## Computed density of states near the Fermi level, Fermi velocity and maximum atomic spin moment for crystals of three elements

Below are 16 crystals of three elements. Their density of states near the Fermi level, Fermi velocity and maximum atomic spin moment were calculated with PBEsol. The program was Quantum ESPRESSO. The atomic positions and cells had already been relaxed with PBE.

| crystal | structure | DOS within 0.2 eV of the Fermi level (states/eV per atom) | mean Fermi velocity (×10⁵ m/s) | max. spin moment of an atom (μB) |
|---|---|---|---|---|
| MnNi2Sn | Heusler | 0.643 | 4.53 | 3.55 |
| MnNi2Ge | Heusler | 0.664 | 4.09 | 3.36 |
| VPtSi | half-Heusler | 0.820 | 1.62 | 0.99 |
| MnCoPd2 | Pmmm | 0.854 | 2.95 | 3.71 |
| FeCoPt2 | Cmmm | 0.903 | 3.30 | 3.09 |
| Co2NiRh | Pmm2 | 1.001 | 2.74 | 1.93 |
| Co2NiIr | Pmm2 | 1.033 | 2.65 | 1.93 |
| Co2NiPd | Pmm2 | 1.042 | 2.77 | 1.92 |
| TiCo2Pd | P4mm | 1.101 | 2.13 | 1.94 |
| CoNi2Cu | P4mm | 1.105 | 2.60 | 1.79 |
| Co2PdPt | Cmmm | 1.227 | 3.06 | 2.00 |
| Cr2HF | P-4m2 | 1.250 | 1.44 | 1.93 |
| CoNi2Cu | Cmmm | 1.296 | 2.31 | 1.82 |
| VNiSi | half-Heusler | 1.345 | 1.31 | 0.76 |
| Ni2PdPt | R3m | 1.587 | 2.69 | 0.85 |
| NiPdPt2 | Pmmm | 1.627 | 2.67 | 0.86 |

MnCoPd2 has the largest maximum atomic spin moment, with 3.71 μB. VNiSi has the smallest, with 0.76 μB. Compare the maximum atomic spin moment with the density of states near the Fermi level. Where the maximum atomic spin moment is larger, the density of states near the Fermi level tends to be lower. Not every pair follows the trend. For Co2PdPt, the maximum atomic spin moment is 2.00 μB and the density of states near the Fermi level is 1.227 states/eV per atom. For VPtSi, they are 0.99 μB and 0.820 states/eV per atom. So Co2PdPt has the larger maximum atomic spin moment but the higher density of states near the Fermi level. The mean maximum atomic spin moment is 3.54 μB for the 3 crystals that contain manganese. It is 1.68 μB for the others.